## Table of band gaps: crystals that contain sulfur

For 7 crystals that contain sulfur we calculated the band gaps with HSE03 in the unnamed plane-wave code. The values are set out in the following table. Relaxed structures from PBEsol served as the starting point for these calculations. The mean atomic mass column comes from the formula alone and involves no calculation.

\begin{tabular}{lrrr}
\hline
crystal & structure & mean atomic mass (u) & band gap (eV) \\
\hline
Sn2SeS3 & R-3m & 69 & 1.3 \\
CeCrAsS & P4/nmm & 75 & 0.0 \\
Hg4TeSe2S & P3m1 & 140 & 0.0 \\
Ag4As4Se7S & R3m & 82 & 0.2 \\
Tl2CuAgS4 & I-4 & 89 & 0.0 \\
CaSO4 & Pmn2\_1 & 23 & 7.6 \\
Ag2As2TeSe2S3 & Cm & 75 & 0.6 \\
\hline
\end{tabular}

Broadly, mean atomic mass and band gap move in opposite directions: where the mean atomic mass is higher, the band gap is usually smaller. This does not hold for every pair. Ag4As4Se7S has the higher mean atomic mass (82 u against 75 u for CeCrAsS), yet its band gap is larger: 0.2 eV against 0.0 eV. The calculations do not indicate which of these crystals can be made. Some have so far been described only on paper.